# Calculated change in volume per atom, distance to the site's neighbours, maximum gap near the Fermi level and maximum atomic spin moment: point defects in crystals that contain indium

Each row holds one of 7 point defects in crystals that contain indium. The columns give change in volume per atom, distance to the site's neighbours, maximum gap near the Fermi level and maximum atomic spin moment. The values come from calculations with r2SCAN in the unnamed plane-wave code.

```
crystal,crystal structure,defect,change in volume (%),mean distance to neighbours (Å),max. gap near the Fermi level (eV),max. spin moment of an atom (μB)
InSb,zinc blende,"Nb-doped, cell of 32 atoms",-0.6,2.7650,0.231,1.4
CuInS2,I-42d,"W-doped, cell of 40 atoms",-0.9,2.3123,0.302,0.6
Mg2InSbN4,Pmn2_1,"Ag-doped, cell of 64 atoms",0.7,2.2548,0.672,0.3
In2O3,R-3c,25% Li,-3.0,2.2058,2.437,0.4
In5AgSe4S4,P-42m,"N-doped, cell of 28 atoms",-2.4,2.1344,0.374,0.7
In2CdO4,spinel,25% Mg,-3.6,2.1200,1.901,0.1
GaInCu2O4,P-3m1,"Pt-doped, cell of 32 atoms",0.3,1.9972,0.420,0.2
```

The distance to the site's neighbours is largest for Nb-doped InSb (2.7650 Å). It is smallest for Pt-doped GaInCu2O4 (1.9972 Å). Where the maximum atomic spin moment is larger, the distance to the site's neighbours is usually larger too. The tendency fails for N-doped In5AgSe4S4 and Ag-doped Mg2InSbN4. The maximum atomic spin moment is 0.7 μB for N-doped In5AgSe4S4 and 0.3 μB for Ag-doped Mg2InSbN4. The distance to the site's neighbours is 2.1344 Å for N-doped In5AgSe4S4 and 2.2548 Å for Ag-doped Mg2InSbN4, so that of N-doped In5AgSe4S4 is smaller. The mean distance to the site's neighbours is 2.1077 Å for crystals that contain oxygen. There are 3 of them. The remaining crystals average 2.3666 Å.